Crystals that contain lead: mean nearest-neighbour distance and transverse speed of sound

I calculated the mean nearest-neighbour distance and transverse speed of sound of 17 crystals that contain lead with PBEsol, using VASP, and the table lists the results.

```
crystal       structure  mean nearest-neighbour distance (Å)  transverse speed of sound (km/s)
Nb4Co4Sn3Pb       P-43m                                2.551                             2.912
CaPbO3              R-3                                2.187                             2.594
TiSnPb2O6          P4mm                                2.049                             2.526
Sr2PbO3            Immm                                2.306                             2.468
Ca3Pb        Cu3Au type                                3.532                             2.422
CaMo2PbO8           I-4                                1.902                             2.328
CaPbF4             R-3m                                2.387                             2.201
RhPb             P6/mmm                                2.771                             2.175
SrPb3S4           Pm-3m                                2.959                             2.165
Pb4Se3S           Pm-3m                                3.030                             1.914
PbSe          rock salt                                3.052                             1.904
Pb3TeSeS           P3m1                                3.037                             1.896
Pb4TeSe3          Pm-3m                                3.100                             1.845
SrPb3Te4          Pm-3m                                3.246                             1.759
SrPb             P4/mmm                                3.537                             1.653
CdPb3Te4           R-3m                                3.142                             1.538
PbCl2              Pnma                                2.849                             1.319
```

On the whole, the mean nearest-neighbour distance is smaller where the transverse speed of sound is higher. Compare Ca3Pb and PbCl2. Although the transverse speed of sound of Ca3Pb (2.422 km/s) is higher than that of PbCl2 (1.319 km/s), the mean nearest-neighbour distance of Ca3Pb (3.532 Å) is larger than that of PbCl2 (2.849 Å).